For 13 crystals of space group Cmcm that contain oxygen, we collect here the band gaps as calculated with PBE using VASP. All calculations start from structures that had already been relaxed with PBEsol. The mean atomic mass is included for reference. It follows from the formula and is not an outcome of the calculations.

```
crystal,mean atomic mass (u),band gap (eV)
SrZrO3,45.37,3.61
PbZrO3,69.28,2.09
MgSn2O5,42.71,2.02
Cs2PbO3,86.84,1.64
Rb2PbO3,71.02,1.39
TaNbO5,50.55,1.38
K2PbO3,55.57,1.19
Al4O5,20.88,1.19
TaVO5,44.56,1.01
CaIrO3,56.06,0.00
Tl2PbO3,110.66,0.00
TiFeO3,30.34,0.00
CaRuO3,37.83,0.00
```

Down the group, the band gap increases step by step: K2PbO3 1.19 eV, Rb2PbO3 1.39 eV, Cs2PbO3 1.64 eV. Within this table, the band gap and the mean atomic mass show no clear relation to each other.